The table below lists the change in volume per atom and substitution energy of 8 point defects in crystals that contain lithium, which I calculated with PET-OMAD-S in UPET 0.3.1.

```
crystal,crystal structure,defect,change in volume (%),substitution energy (eV)
Li2ZnSi3,P3m1,"In-doped, cell of 24 atoms",3.028,0.01
Li2AlGa2Ge,Cm,"Cd-doped, cell of 24 atoms",1.592,0.47
LiGa2Ir,Heusler,"Sn-doped, cell of 32 atoms",1.713,0.55
LiHg3,P6_3/mmc,"Cu-doped, +1.2% biaxial strain in the (0001) plane, cell of 24 atoms",-1.449,1.70
Li5AlAgSn,R3m,"Pb-doped, cell of 32 atoms",3.515,0.53
NaLiTaNbO6,R3,"Pb-doped, cell of 40 atoms",2.732,2.59
LiBeCuIr,F-43m,"Zn-doped, cell of 32 atoms",0.634,-0.19
LiC6,P6/mmm,"Mg-doped, −3% biaxial strain in the (0001) plane, cell of 42 atoms",0.651,2.05
```

Comparing change in volume per atom with substitution energy across these crystals gives no recognisable trend. No crystal in the table exceeds Pb-doped NaLiTaNbO6 in substitution energy (2.59 eV), and none falls below Zn-doped LiBeCuIr (−0.19 eV). Defect energies are given for neutral defects, with atoms exchanged with the pure elements.